All of the numbers in the following table come from calculations with PBEsol, run in VASP. They give the maximum gap near the Fermi level and change in volume per atom of 10 point defects in crystals that contain carbon.

```
crystal  crystal structure                      defect  max. gap near the Fermi level (eV)  change in volume (%)
CaCO3                 R-3c                    16.7% Cu                                 3.5                 -4.90
Si6SnC7                R3m                     4.76% P                                 0.5                  2.69
Si4GeC5                I-4  Ga-doped, cell of 40 atoms                                 1.4                  0.22
Ag2CO3              P2_1/m  Zn-doped, cell of 36 atoms                                 0.3                 -0.48
VAlC2                  R3m  Ga-doped, cell of 28 atoms                                 0.8                  0.21
SnC                    R3m                    4.76% Ga                                 0.7                 -1.09
SiC            zinc blende  Sb-doped, cell of 54 atoms                                 0.5                  3.98
Ga2CS                  R3m  Zn-doped, cell of 28 atoms                                 0.7                  0.02
Si5SnC6                 R3                      20% Sb                                 1.8                  8.55
ZrSiC2              P6_3mc                       25% N                                 0.4                 -0.96
```

Of all the crystals listed, Si5SnC6 with 20% Sb has the largest change in volume per atom (8.55 %) and CaCO3 with 16.7% Cu the smallest (-4.90 %). If we compare the maximum gap near the Fermi level with the change in volume per atom, no clear pattern appears in these data.